This table covers density and volume per atom for 15 crystals that contain oxygen. The numbers come from calculations. They were run in UPET 0.3.1 with PET-MAD-S 1.6+D3(BJ). One column is not computed: the mean atomic mass. It is taken from the formula.

<table>
<tr><th>crystal</th><th>structure</th><th>density (g/cm³)</th><th>volume per atom (Å³)</th><th>mean atomic mass (u)</th></tr>
<tr><td>HfO2</td><td>Pca2_1</td><td>10.53</td><td>11.065</td><td>70</td></tr>
<tr><td>CdSnO2</td><td>P4/nmm</td><td>6.86</td><td>15.926</td><td>66</td></tr>
<tr><td>InAgW2O8</td><td>P2/c</td><td>7.98</td><td>12.450</td><td>60</td></tr>
<tr><td>LaCuO2</td><td>R-3m</td><td>5.48</td><td>17.759</td><td>59</td></tr>
<tr><td>Sb2O3</td><td>Fdd2</td><td>4.92</td><td>19.689</td><td>58</td></tr>
<tr><td>Y2O3</td><td>Pbcn</td><td>5.36</td><td>13.996</td><td>45</td></tr>
<tr><td>Ga3InO6</td><td>R3</td><td>6.79</td><td>10.272</td><td>42</td></tr>
<tr><td>KBrO3</td><td>R3m</td><td>3.35</td><td>16.566</td><td>33</td></tr>
<tr><td>Si2GeSnO8</td><td>Pmmm</td><td>5.66</td><td>9.178</td><td>31</td></tr>
<tr><td>ZrTiSi2O8</td><td>P3</td><td>2.33</td><td>19.177</td><td>27</td></tr>
<tr><td>LiGaSiO4</td><td>C2/m</td><td>4.31</td><td>9.285</td><td>24</td></tr>
<tr><td>KClO4</td><td>Pnma</td><td>2.65</td><td>14.464</td><td>23</td></tr>
<tr><td>SiO2</td><td>fluorite</td><td>4.32</td><td>7.696</td><td>20</td></tr>
<tr><td>CO2</td><td>I-42d</td><td>3.25</td><td>7.493</td><td>15</td></tr>
<tr><td>NaH4C3N3O4</td><td>P-1</td><td>1.96</td><td>9.537</td><td>11</td></tr>
</table>

The density and the mean atomic mass tend to rise together. A higher density usually comes with a higher mean atomic mass. Some crystals may not follow. An exception is Si2GeSnO8 compared with Sb2O3. Its density is higher: 5.66 g/cm³ versus 4.92 g/cm³. Its mean atomic mass is lower: 31 u versus 58 u. More room per atom explains why Sb2O3 is less dense than Si2GeSnO8. The volume per atom of Sb2O3 is 19.689 Å³. That of Si2GeSnO8 is 9.178 Å³. This holds even though Sb2O3 has the heavier atoms. Density is mean atomic mass over volume per atom. Compare CdSnO2 with Ga3InO6. The density is almost equal, 6.86 g/cm³ against 6.79 g/cm³. The mean atomic mass is not: 66 u against 42 u. The top value of the density belongs to HfO2: 10.53 g/cm³. The bottom value belongs to NaH4C3N3O4: 1.96 g/cm³.